# Debye temperature, elastic constant C11, minimum optical phonon frequency and lattice parameter c for crystals of the WC type

Listed: 10 crystals of the WC type, with their Debye temperature, elastic constant C11, minimum optical phonon frequency and lattice parameter c from SevenNet-0 calculations in SevenNet.

<table>
<tr><th>crystal</th><th>elastic Debye temperature (K)</th><th>C11 (GPa)</th><th>min. optical phonon at Γ (cm⁻¹)</th><th>c (Å)</th></tr>
<tr><td>MoN</td><td>524</td><td>424.41</td><td>214</td><td>2.851</td></tr>
<tr><td>WN</td><td>380</td><td>552.22</td><td>303</td><td>2.910</td></tr>
<tr><td>MoP</td><td>426</td><td>268.43</td><td>262</td><td>3.194</td></tr>
<tr><td>CoRh</td><td>333</td><td>212.77</td><td>110</td><td>4.138</td></tr>
<tr><td>CoW</td><td>296</td><td>428.78</td><td>106</td><td>4.160</td></tr>
<tr><td>NiPd</td><td>307</td><td>221.92</td><td>93</td><td>4.211</td></tr>
<tr><td>CoCu</td><td>346</td><td>226.89</td><td>106</td><td>4.228</td></tr>
<tr><td>FePd</td><td>302</td><td>143.21</td><td>103</td><td>4.269</td></tr>
<tr><td>CuRh</td><td>329</td><td>285.68</td><td>111</td><td>4.304</td></tr>
<tr><td>CuAg</td><td>218</td><td>128.92</td><td>79</td><td>4.424</td></tr>
</table>

The highest minimum optical phonon frequency belongs to WN, at 303 cm⁻¹. The lowest belongs to CuAg, at 79 cm⁻¹. In most cases, the crystal with the higher minimum optical phonon frequency also has the higher Debye temperature. This does not hold for WN and MoN. The minimum optical phonon frequency of WN, 303 cm⁻¹, exceeds the 214 cm⁻¹ of MoN, but the Debye temperature of WN is lower: 380 K against 524 K. The tendency fails for CoW and NiPd too: with 106 cm⁻¹ against 93 cm⁻¹, CoW has the higher minimum optical phonon frequency, but with 296 K against 307 K, its Debye temperature is lower than that of NiPd.